### Gap between filled and empty levels, outward shift of the neighbours and maximum shift of a host atom: point defects in crystals that contain cadmium

This table holds calculated gap between filled and empty levels, outward shift of the neighbours and maximum shift of a host atom for 19 point defects in crystals that contain cadmium. The method is PBE, and the program is the unnamed code.

| crystal | crystal structure | defect | gap between filled and empty levels (eV) | mean outward shift of neighbours (Å) | max. shift of a host atom (Å) |
|---|---|---|---|---|---|
| Cd5Hg2Te6Se | Imm2 | Cd-on-Hg antisite, cell of 28 atoms | 0.15 | 0.0 | 0.01 |
| Cd2Hg2SeS3 | R3m | Se-on-S antisite (site 2 of 3), cell of 32 atoms | 0.00 | 0.1 | 0.08 |
| MgZnCdO3 | P3m1 | Cd vacancy, cell of 23 atoms | 0.00 | 0.1 | 0.12 |
| Zn2CdTe3 | P3m1 | Zn-on-Cd antisite, cell of 24 atoms | 0.74 | -0.1 | 0.17 |
| MgCdSe2 | P3m1 | Se-on-Mg antisite, cell of 36 atoms | 0.83 | 0.1 | 0.17 |
| Mg2ZnCdTe4 | P1 | Zn vacancy (site 1 of 2), cell of 31 atoms | 0.00 | 0.0 | 0.21 |
| CdTe | wurtzite | Cd vacancy, cell of 35 atoms | 0.00 | -0.2 | 0.24 |
| Mg2Cd2TeSe3 | P3m1 | Cd vacancy (next to 4 Se), cell of 31 atoms | 0.00 | -0.1 | 0.25 |
| Cd6TeSe4S | P3m1 | Cd vacancy (site 3 of 6), cell of 35 atoms | 0.00 | -0.2 | 0.30 |
| Cd2TeSe | P-4m2 | Cd vacancy, cell of 31 atoms | 0.00 | -0.2 | 0.32 |
| MgCd2Te2S | I-4m2 | Te-on-Cd antisite, cell of 30 atoms | 0.06 | 0.1 | 0.36 |
| Cd2Sn2AsP3 | C2 | As vacancy, cell of 31 atoms | 0.00 | 0.0 | 0.38 |
| Mg2ZnCdO4 | Cm | O vacancy (site 2 of 8), cell of 31 atoms | 1.05 | 0.0 | 0.52 |
| Cd3As2 | P4_2/nmc | Cd vacancy (site 2 of 3), cell of 39 atoms | 0.00 | 0.0 | 0.52 |
| CdHg2Se3 | P3m1 | Hg-on-Se antisite (next to 4 Hg), cell of 24 atoms | 0.12 | 0.2 | 0.57 |
| CdCu2GeTe4 | C2 | Te vacancy (site 1 of 2), +0.75% biaxial strain in the (110) plane, cell of 31 atoms | 0.00 | 0.4 | 0.69 |
| ZnCd2Se2S | I-4m2 | Se vacancy, cell of 29 atoms | 1.21 | -0.1 | 0.72 |
| Cd4SeS3 | P3m1 | S vacancy (site 1 of 3), cell of 31 atoms | 1.27 | -0.2 | 0.76 |
| MgCdPI | P3m1 | P vacancy, −1% biaxial strain in the (0001) plane, cell of 35 atoms | 0.00 | -0.2 | 0.88 |

Sorting by maximum shift of a host atom does not bring the outward shift of the neighbours into any clear order. The maximum shift of a host atom ranges from 0.01 Å for the Cd-on-Hg antisite in Cd5Hg2Te6Se up to 0.88 Å for the P vacancy in MgCdPI.